**Results for density of states near the Fermi level and maximum atomic spin moment of films with (110) faces that contain nickel**

For 13 films with (110) faces that contain nickel, the density of states near the Fermi level and maximum atomic spin moment were calculated with WC using FLEUR MaX-R8.1, and the values are given below. Before the values were calculated, the structures were relaxed with PBEsol.

```
crystal,crystal structure,film,DOS within 0.2 eV of the Fermi level (states/eV per atom),max. spin moment of an atom (μB)
MnNi2Sb(110),Heusler,8.4 Å,0.654,3.77
Al3Fe2Ni5(110),–,"10 Å, Fe at the surface",0.762,2.97
FeNiB(110),Fmmm,7.1 Å,0.822,2.68
FeNiPt2(110),–,"8 Å, Ni at the surface",0.865,3.06
FeNi2(110),I4/mmm,8.7 Å,0.966,2.96
Mn2CoNi(110),P4/mmm,8.1 Å,1.126,3.30
NiCu(110),P4/mmm,7.0 Å,1.127,0.72
FeCo2Ni(110),P4/mmm,6.9 Å,1.198,2.90
Ni2AgAu(110),–,"8 Å, Au at the surface",1.412,0.47
NiAg(110),–,"8 Å, Ag at the surface",1.416,0.48
Ni5Pd3Pt2(110),–,"9 Å, Pt at the surface",1.626,0.83
NiPd(110),–,"9 Å, Pd at the surface",1.650,0.86
Ni(110),–,"7 Å, Ni at the surface",1.742,0.78
```

A tendency is seen for the density of states near the Fermi level to fall as the maximum atomic spin moment rises: a larger maximum atomic spin moment mostly goes with a lower density of states near the Fermi level. One exception is given by Mn2CoNi(110), whose maximum atomic spin moment (3.30 μB) is larger than that of FeNiB(110) (2.68 μB) while its density of states near the Fermi level (1.126 states/eV per atom) is higher than that of FeNiB(110) (0.822 states/eV per atom).